Crystals of space group I4mm that contain carbon, basal-plane Drude plasma energy, lattice parameter a, density of states near the Fermi level and product of resistivity and mean free path

I calculated the basal-plane Drude plasma energy, lattice parameter a, density of states near the Fermi level and product of resistivity and mean free path of 9 crystals of space group I4mm that contain carbon with r2SCAN in the unnamed code, and the table below lists the results.

```
crystal   basal-plane Drude plasma energy (eV)  a (Å)  DOS within 0.2 eV of the Fermi level (states/eV per atom)  resistivity × mean free path (×10⁻¹⁶ Ω m²)
Ti2VCN2                                  6.268  2.978                                                        0.4                                        8.36
WSiC                                     6.669  2.956                                                        0.6                                        7.51
Ti2NbC2N                                 6.253  3.082                                                        0.3                                        9.25
NbMo2CN2                                 6.013  3.025                                                        0.5                                        9.06
Ti2MoCN2                                 7.468  3.025                                                        0.4                                        7.92
Zr2NbCN2                                 7.555  3.228                                                        0.3                                        9.21
HfTi2C2N                                 4.934  3.137                                                        0.2                                       12.90
Ti2VC2N                                  5.526  2.985                                                        0.4                                        9.48
Ti2NbCN2                                 7.816  3.055                                                        0.3                                        8.28
```

The product of resistivity and mean free path and the basal-plane Drude plasma energy tend to move in opposite directions in this table, although a few rows break the pattern. One exception is Zr2NbCN2: its product of resistivity and mean free path is larger than that of Ti2VCN2 (9.21 ×10⁻¹⁶ Ω m² against 8.36 ×10⁻¹⁶ Ω m²), yet its basal-plane Drude plasma energy is higher (7.555 eV against 6.268 eV). HfTi2C2N has the largest product of resistivity and mean free path in the table (12.90 ×10⁻¹⁶ Ω m²), and WSiC has the smallest product of resistivity and mean free path (7.51 ×10⁻¹⁶ Ω m²).